The following table gives the longitudinal speed of sound and transverse speed of sound of 12 crystals of space group P4/mmm, as calculated with PET-OMat-S in UPET.

```
crystal     longitudinal speed of sound (km/s)  transverse speed of sound (km/s)
ScHfCo2                                    4.8                             2.567
LaSnPb2                                    2.8                             1.398
Al2CoRu                                    6.7                             3.813
ZnRu2Sn                                    5.1                             2.660
Sc5NiAg4                                   4.5                             2.192
Ni3PtMo4                                   5.6                             2.898
TaNbP8                                     6.1                             3.451
Al2CuPt                                    4.8                             2.187
AgMo                                       4.6                             2.094
RbSr3AsSe2                                 3.6                             2.045
NaSrInHg                                   2.3                             1.115
Al6AuSn                                    4.0                             1.623
```

The longitudinal speed of sound ranged from 2.3 km/s for NaSrInHg to 6.7 km/s for Al2CoRu. On the whole, the transverse speed of sound increased with the longitudinal speed of sound, so that crystals with a higher longitudinal speed of sound mostly had a higher transverse speed of sound. A comparison of Al2CuPt and Sc5NiAg4 gave a contrary result: Al2CuPt had a higher longitudinal speed of sound (4.8 km/s, against 4.5 km/s for Sc5NiAg4), but its transverse speed of sound was lower (2.187 km/s, against 2.192 km/s).